Below are 6 gallium vacancies in crystals that contain arsenic with their outward shift of the neighbours and maximum shift of a host atom. I computed every value in UPET at the PET-OMAD-S+D3(BJ) level.

\begin{tabular}{lrrrr}
\hline
crystal & crystal structure & defect & mean outward shift of neighbours (Å) & max. shift of a host atom (Å) \\
\hline
Ga2SbAs & P-4m2 & Ga vacancy, cell of 31 atoms & -0.4 & 0.54 \\
Ga5As4P & Imm2 & Ga vacancy (next to 2 As and 2 P), cell of 29 atoms & -0.3 & 0.45 \\
Ga2AsP & R3m & Ga vacancy (next to 1 As and 3 P), cell of 27 atoms & -0.3 & 0.59 \\
AlGa2AsP2 & Cm & Ga vacancy (next to 2 As and 2 P), cell of 35 atoms & -0.3 & 0.38 \\
AlGa2As3 & Cmc2\_1 & Ga vacancy (site 1 of 2), cell of 23 atoms & -0.2 & 0.36 \\
Ga3AlAs4 & P3m1 & Ga vacancy (site 3 of 3), cell of 31 atoms & -0.2 & 0.37 \\
\hline
\end{tabular}

Crystals with a larger maximum shift of a host atom mostly have a smaller outward shift of the neighbours. This does not hold for the Ga vacancy in Ga2AsP and the Ga vacancy in Ga2SbAs: the Ga vacancy in Ga2AsP has the larger maximum shift of a host atom of the two, 0.59 Å against 0.54 Å, and still the larger outward shift of the neighbours, −0.3 Å against −0.4 Å. Of all the crystals here, the Ga vacancy in Ga2AsP has the largest maximum shift of a host atom (0.59 Å) and the Ga vacancy in AlGa2As3 the smallest maximum shift of a host atom (0.36 Å).